For 8 crystals of space group P4/nmm, the table gives the minimum direct gap and formation energy. These are calculated values, obtained with PBEsol in Quantum ESPRESSO 7.5. Note the difference in origin: the mean atomic mass follows from the formula, while the other values were calculated.

\begin{tabular}{lrrr}
\hline
crystal & minimum direct gap (eV) & formation energy (eV/atom) & mean atomic mass (u) \\
\hline
ScGaN2 & 0.3 & -1.118 & 35.67 \\
SrZnAsF & 0.7 & -1.907 & 61.73 \\
SrZnPF & 0.8 & -1.929 & 50.74 \\
BaCuTeF & 0.8 & -1.920 & 86.87 \\
SrZnNF & 1.4 & -1.612 & 46.50 \\
CsRbSe & 1.8 & -1.078 & 99.12 \\
BaHCl & 3.0 & -1.664 & 57.93 \\
BaSrF4 & 6.8 & -3.955 & 50.16 \\
\hline
\end{tabular}

For these crystals, the formation energy does not rise or fall in any regular way with the minimum direct gap. The minimum direct gap is largest for BaSrF4, at 6.8 eV, and smallest for ScGaN2, at 0.3 eV.